## Computed substitution energy and change in volume per atom of point defects in crystals that contain aluminium

This data set lists the substitution energy and change in volume per atom of 8 point defects in crystals that contain aluminium, all calculated with r2SCAN in VASP 6.6.1.

| crystal | crystal structure | defect | substitution energy (eV) | change in volume (%) |
|---|---|---|---|---|
| Al2O3 | R-3c | Au-doped, cell of 40 atoms | 10.934 | 3.4 |
| Al2Ru | Fddd | Cd-doped, cell of 24 atoms | 2.530 | 1.9 |
| MnAl2Ni3 | P4/mmm | Ga-doped, cell of 24 atoms | 1.874 | 2.4 |
| Nb3AlCN3 | Pmm2 | P-doped, cell of 32 atoms | 1.553 | 3.6 |
| Al5InSb6 | Pm | Sn-doped, cell of 24 atoms | 1.276 | 0.1 |
| Al4GaSb2As3 | R3m | Si-doped, cell of 30 atoms | 0.988 | −2.0 |
| AlIr | CsCl type | Zn-doped, cell of 32 atoms | 0.903 | −0.1 |
| YAl2 | cubic Laves | Ge-doped, cell of 24 atoms | −0.081 | −0.5 |

- P-doped Nb3AlCN3 has the largest change in volume per atom in this set, 3.6 %, while Si-doped Al4GaSb2As3 has the smallest, −2.0 %.
- The change in volume per atom and the substitution energy tend to go together in this table: a larger change in volume per atom usually comes with a higher substitution energy.
- P-doped Nb3AlCN3 and Cd-doped Al2Ru go against this tendency. The change in volume per atom of P-doped Nb3AlCN3 (3.6 %) is larger than that of Cd-doped Al2Ru (1.9 %), yet its substitution energy (1.553 eV) is lower than the substitution energy of Cd-doped Al2Ru (2.530 eV).

All defects are treated as neutral. Their energies refer to atoms exchanged with the pure elements.